The table lists the lattice parameter a and density of 13 crystals with the cubic perovskite structure, all calculated with PBE in VASP 6.6.1.

| crystal | a (Å) | density (g/cm³) |
|---|---|---|
| LiBC3 | 3.42 | 2.22 |
| TlSnH3 | 4.22 | 7.21 |
| RbCrCl3 | 5.89 | 1.98 |
| HoPdAs3 | 4.91 | 6.95 |
| ScSbTe3 | 5.68 | 4.98 |
| TiNbTe3 | 5.23 | 6.09 |
| KMgPd3 | 4.89 | 5.45 |
| CdGeS3 | 4.74 | 4.39 |
| NbVS3 | 4.54 | 4.26 |
| VTlSe3 | 4.93 | 6.80 |
| CuBiH3 | 4.17 | 6.29 |
| AgHgF3 | 4.52 | 6.57 |
| LaHfSb3 | 5.83 | 5.72 |

In these data, the density does not follow the lattice parameter a in any clear way. Of all entries, RbCrCl3 has the largest lattice parameter a, 5.89 Å, and LiBC3 the smallest, 3.42 Å.